Results for crystals of three elements: maximum zone-centre phonon frequency without LO shift and longitudinal speed of sound

Computed values of the maximum zone-centre phonon frequency without LO shift and longitudinal speed of sound are given for 15 crystals of three elements. We used PET-OMAD-S within UPET.

| crystal | structure | max. phonon at Γ, no LO shift (cm⁻¹) | longitudinal speed of sound (km/s) |
|---|---|---|---|
| Sc2GaN3 | P-3m1 | 647 | 8.08 |
| YScN2 | P3m1 | 550 | 6.86 |
| Ti4Al3Mo | Cm | 339 | 6.40 |
| TaNbC2 | Pmm2 | 543 | 6.21 |
| Sr2CaO3 | P-3m1 | 458 | 6.15 |
| TiVGa5 | Pmc2_1 | 279 | 5.29 |
| CuAgRu | I4mm | 225 | 4.85 |
| TiAlAg2 | P4mm | 306 | 4.76 |
| AlCuAg | C2/m | 279 | 4.75 |
| TaNbSb2 | Imm2 | 248 | 4.69 |
| ZnCd2S3 | Imm2 | 313 | 4.46 |
| SiSn8C | Imm2 | 385 | 3.62 |
| CdHgS2 | P3m1 | 290 | 3.56 |
| Cd4TeSe3 | P-43m | 177 | 3.41 |
| Pb6Te5Se | C2/m | 116 | 2.92 |

Sc2GaN3 has the highest maximum zone-centre phonon frequency without LO shift in the table, at 647 cm⁻¹. Pb6Te5Se has the lowest, at 116 cm⁻¹. We observe a positive trend between the maximum zone-centre phonon frequency without LO shift and the longitudinal speed of sound. Exceptions may occur. SiSn8C and TiVGa5 form an exception. SiSn8C leads in maximum zone-centre phonon frequency without LO shift, with 385 cm⁻¹ against 279 cm⁻¹. Its longitudinal speed of sound is lower nonetheless, with 3.62 km/s against 5.29 km/s. The trend likewise fails for ZnCd2S3 and CuAgRu. With 313 cm⁻¹ against 225 cm⁻¹, ZnCd2S3 has the higher maximum zone-centre phonon frequency without LO shift. The longitudinal speed of sound of ZnCd2S3 (4.46 km/s) is still lower than that of CuAgRu (4.85 km/s).